For 13 films with (0001) faces, the surface energy and mean nearest-neighbour distance were calculated with SevenNet-0 using SevenNet, and the results are collected below.

| crystal | crystal structure | film | surface energy (J/m²) | mean nearest-neighbour distance (Å) |
|---|---|---|---|---|
| Fe3Co2(0001) | R-3m | 8.2 Å | 2.24 | 2.3394 |
| Nb2Mn(0001) | P-3m1 | 14.2 Å | 2.21 | 2.6086 |
| TaNb2Ru9(0001) | P-3m1 | 13.3 Å | 2.06 | 2.6424 |
| Ni(0001) | hcp | 4.1 Å | 1.88 | 2.4536 |
| Zr2Ta3(0001) | R-3m | 14.6 Å | 1.82 | 2.7747 |
| CrSi2(0001) | P6_222 | 10.5 Å | 1.52 | 2.4254 |
| FeCo2(0001) | P-3m1 | 6.1 Å | 1.42 | 2.3822 |
| Al3Pd2(0001) | P-3m1 | 15.7 Å | 1.23 | 2.5476 |
| Ti3Pb(0001) | P6_3/mmc | 9.5 Å | 1.14 | 2.8331 |
| TaGe2(0001) | P6_222 | 9.0 Å | 1.09 | 2.6509 |
| AgAu2(0001) | CdI2 type | 7.0 Å | 0.52 | 2.9243 |
| Sr3CrN3(0001) | P6_3/m | 13.1 Å | 0.33 | 2.1127 |
| VAlBi(0001) | P3_112 | 4.8 Å | 0.25 | 2.6044 |

AgAu2(0001) has the largest mean nearest-neighbour distance in the table, at 2.9243 Å, and Sr3CrN3(0001) the smallest, at 2.1127 Å. Sorting the crystals by mean nearest-neighbour distance does not bring any clear order into the surface energy. With a mean nearest-neighbour distance of 2.6086 Å, Nb2Mn(0001) is very close to VAlBi(0001) at 2.6044 Å. In surface energy, however, the two are well apart, at 2.21 J/m² and 0.25 J/m².